## Crystals that contain manganese and their computed maximum atomic spin moments

The maximum atomic spin moments shown in the table for 9 crystals that contain manganese are not measured but computed, using PW91 as implemented in FLEUR MaX-R8.1. It should be kept in mind that the geometries come from a prior relaxation with PBEsol. The mean atomic mass requires no calculation of the crystal at all, since it follows from the formula.

```
crystal     structure  mean atomic mass (u)  max. spin moment of an atom (μB)
Mn2ZnAl        P4/mmm                 50.56                             2.524
MnTe             R-3m                 91.27                             4.032
MnNi3          P4/mmm                 57.75                             2.756
MnFe2CoNi4       Pmmm                 57.54                             3.144
MnAuSb         P4/nmm                124.56                             3.538
Mn2TeS           P3m1                 67.38                             4.224
LaMn4In8       I4/mmm                 98.25                             2.789
MnAlGe         P4/nmm                 51.52                             1.761
MnNi2Ge       Heusler                 61.24                             3.268
```

If we order the crystals by mean atomic mass, we see that those with a higher mean atomic mass mostly also have a larger maximum atomic spin moment, though not in every case. MnAuSb and Mn2TeS run against this tendency. MnAuSb has the higher mean atomic mass (124.56 u against 67.38 u), while its maximum atomic spin moment of 3.538 μB is smaller than the 4.224 μB of Mn2TeS. Mn2TeS stands out with a maximum atomic spin moment of 4.224 μB, the largest in the table, while the maximum atomic spin moment of MnAlGe, at 1.761 μB, is the smallest.